### Crystals that contain arsenic and their calculated minimum optical phonon frequency, maximum zone-centre phonon frequency without LO shift, mean nearest-neighbour distance and bulk modulus

For 9 crystals that contain arsenic, the minimum optical phonon frequency, maximum zone-centre phonon frequency without LO shift, mean nearest-neighbour distance and bulk modulus listed in the table are results of calculations carried out with VASP at the PBEsol level.

```
crystal       structure  min. optical phonon at Γ (cm⁻¹)  max. phonon at Γ, no LO shift (cm⁻¹)  mean nearest-neighbour distance (Å)  bulk modulus (GPa)
NbAsO5           P4/nmm                           -70.91                                 983.3                                1.722               105.3
BaBe2As2         I4/mmm                            85.17                                 510.1                                2.528                64.1
MoSiAs           P4/nmm                           128.59                                 453.4                                2.549               177.7
Al3AsP2            Imm2                           105.88                                 431.4                                2.382                81.8
Al4As3P              Cm                            70.39                                 404.2                                2.417                75.7
Al3InAs4          P-43m                            66.28                                 360.0                                2.486                68.0
AlInBiAs            R3m                            35.50                                 339.9                                2.577                48.6
LiHgAs     half-Heusler                           115.76                                 233.8                                2.716                52.7
BaInAuAs2          P3m1                            39.60                                 199.3                                2.771                52.6
```

The largest mean nearest-neighbour distance in the set belongs to BaInAuAs2 (2.771 Å), and the smallest to NbAsO5 (1.722 Å). In most of these crystals a larger mean nearest-neighbour distance is matched by a lower maximum zone-centre phonon frequency without LO shift, although this holds as a tendency rather than a rule. A counterexample is provided by BaBe2As2, whose mean nearest-neighbour distance is larger than that of Al3AsP2 (2.528 Å against 2.382 Å) while its maximum zone-centre phonon frequency without LO shift is higher (510.1 cm⁻¹ against 431.4 cm⁻¹). Imaginary phonon frequencies appear in the table with a negative sign. Wherever they occur, the structure in its present form is not stable.